Below are band gap and mean nearest-neighbour distance for 13 crystals that contain gallium. The values were computed with PBEsol+D3, using SIESTA. Unlike the other values, the mean atomic mass is not computed. It is derived from the formula.

```
crystal      structure  band gap (eV)  mean atomic mass (u)  mean nearest-neighbour distance (Å)
GaInSb2          F-43m          0.000                   107                               2.7046
AlGaIn2Se6       P-6m2          0.000                    80                               2.5690
GaTe             P-6m2          0.259                    99                               2.5490
GaAuTeSe    I2_12_12_1          0.000                   118                               2.5310
Ga2TeSe          P-6m2          0.000                    87                               2.5026
GaAl3As4            Cm          1.115                    56                               2.4566
Al2GaAs3          P3m1          1.237                    58                               2.4535
GaAs          wurtzite          0.489                    72                               2.4531
GaAlAs2           P3m1          0.849                    62                               2.4524
Ga3AsP2             Cc          1.425                    58                               2.3701
BaGaSiH           P3m1          0.364                    59                               2.1260
Ga3P2N              Cc          1.111                    48                               2.0988
Ga3In2N5         I-4m2          0.588                    51                               2.0016
```

GaInSb2 has the largest mean nearest-neighbour distance in the table (2.7046 Å), Ga3In2N5 the smallest (2.0016 Å). The table shows a tendency toward a higher mean atomic mass in crystals with a larger mean nearest-neighbour distance. GaAl3As4 and GaAlAs2 depart from this. The mean nearest-neighbour distance of GaAl3As4 is larger (2.4566 Å against 2.4524 Å), but its mean atomic mass is lower (56 u against 62 u). AlGaIn2Se6 and GaAuTeSe form another exception: AlGaIn2Se6 has the larger mean nearest-neighbour distance (2.5690 Å against 2.5310 Å), yet its mean atomic mass is lower (80 u against 118 u).